All values in the table come from PET-OMat-S calculations in UPET, and they cover the elastic constant C11, minimum optical phonon frequency, elastic constant C44 and elastic constant C12 of 15 crystals of four elements.

<table>
<tr><th>crystal</th><th>structure</th><th>C11 (GPa)</th><th>min. optical phonon at Γ (cm⁻¹)</th><th>C44 (GPa)</th><th>C12 (GPa)</th></tr>
<tr><td>TiTa2Nb2N5</td><td>P-6m2</td><td>580.9</td><td>79</td><td>177</td><td>170</td></tr>
<tr><td>Zr3HfNb2N6</td><td>P3m1</td><td>404.4</td><td>78</td><td>168</td><td>159</td></tr>
<tr><td>Sc2AlGa2N5</td><td>R3m</td><td>399.3</td><td>85</td><td>88</td><td>121</td></tr>
<tr><td>TaNbCo12Mo2</td><td>P-6m2</td><td>394.4</td><td>101</td><td>103</td><td>173</td></tr>
<tr><td>Hf8Al2C3N3</td><td>P3m1</td><td>345.3</td><td>34</td><td>120</td><td>95</td></tr>
<tr><td>VCo6Si3Ge3</td><td>P6mm</td><td>300.8</td><td>-97</td><td>98</td><td>100</td></tr>
<tr><td>TiNbInC</td><td>P-6m2</td><td>247.7</td><td>65</td><td>90</td><td>64</td></tr>
<tr><td>ScNbInC</td><td>P-6m2</td><td>218.9</td><td>56</td><td>57</td><td>70</td></tr>
<tr><td>CoPdRu2Si8</td><td>R3m</td><td>193.4</td><td>59</td><td>55</td><td>126</td></tr>
<tr><td>TiFeCoPt</td><td>P4mm</td><td>163.2</td><td>123</td><td>79</td><td>174</td></tr>
<tr><td>MgCdCu2O4</td><td>P3m1</td><td>141.0</td><td>27</td><td>20</td><td>92</td></tr>
<tr><td>CdGeBiN</td><td>P3m1</td><td>80.2</td><td>53</td><td>4</td><td>35</td></tr>
<tr><td>ZnCd2SeS2</td><td>P3m1</td><td>79.9</td><td>38</td><td>18</td><td>37</td></tr>
<tr><td>NaLaSn2S6</td><td>P4/mmm</td><td>70.0</td><td>-117</td><td>15</td><td>55</td></tr>
<tr><td>KGeAsCl2</td><td>P-6m2</td><td>25.6</td><td>-176</td><td>5</td><td>21</td></tr>
</table>

Broadly speaking, a crystal with a higher elastic constant C12 also has a higher minimum optical phonon frequency, but the pattern is not strict. Against this, VCo6Si3Ge3 has a higher elastic constant C12 than TiNbInC (100 GPa against 64 GPa), while its minimum optical phonon frequency is lower: -97 cm⁻¹ against 65 cm⁻¹. TiFeCoPt has the highest minimum optical phonon frequency in the table, at 123 cm⁻¹, and KGeAsCl2 the lowest, at -176 cm⁻¹. About the phonon table: frequencies shown with a minus sign are imaginary, so the structure they belong to is not stable as given.